## Maximum zone-centre phonon frequency without LO shift, volume per atom, density and density of states near the Fermi level of crystals of space group P-6m2 that contain sulfur

For each of 10 crystals of space group P-6m2 that contain sulfur, the table shows the maximum zone-centre phonon frequency without LO shift, volume per atom, density and density of states near the Fermi level. These figures were computed with PBEsol, using the unnamed code.

| crystal | max. phonon at Γ, no LO shift (cm⁻¹) | volume per atom (Å³) | density (g/cm³) | DOS within 0.2 eV of the Fermi level (states/eV per atom) |
|---|---|---|---|---|
| Ta2SeS | 349 | 16.02 | 12.253 | 0.647 |
| Nb2SeS | 350 | 16.18 | 7.615 | 0.717 |
| Ti2SeS | 335 | 15.34 | 5.594 | 0.535 |
| InBiS2 | 271 | 27.86 | 5.781 | 0.224 |
| V2SeS | 355 | 13.84 | 6.387 | 0.852 |
| TaSbS2 | 387 | 20.30 | 7.503 | 0.297 |
| Co2SeS | 264 | 12.91 | 7.358 | 0.851 |
| Ni2SeS | 242 | 13.75 | 6.896 | 0.631 |
| Cu2SeS | 222 | 15.26 | 6.479 | 0.665 |
| Pt2SeS | 174 | 17.29 | 12.035 | 0.552 |

The volume per atom ranges from 12.91 Å³ for Co2SeS to 27.86 Å³ for InBiS2. In most pairs of crystals, the one with the higher density of states near the Fermi level has the smaller volume per atom. Compare Nb2SeS with Ni2SeS. With 0.717 states/eV per atom against 0.631 states/eV per atom, Nb2SeS has the higher density of states near the Fermi level. Its volume per atom, however, is larger, at 16.18 Å³ against 13.75 Å³. Down the group, the volume per atom does not move in one direction: V2SeS 13.84 Å³, Nb2SeS 16.18 Å³, Ta2SeS 16.02 Å³.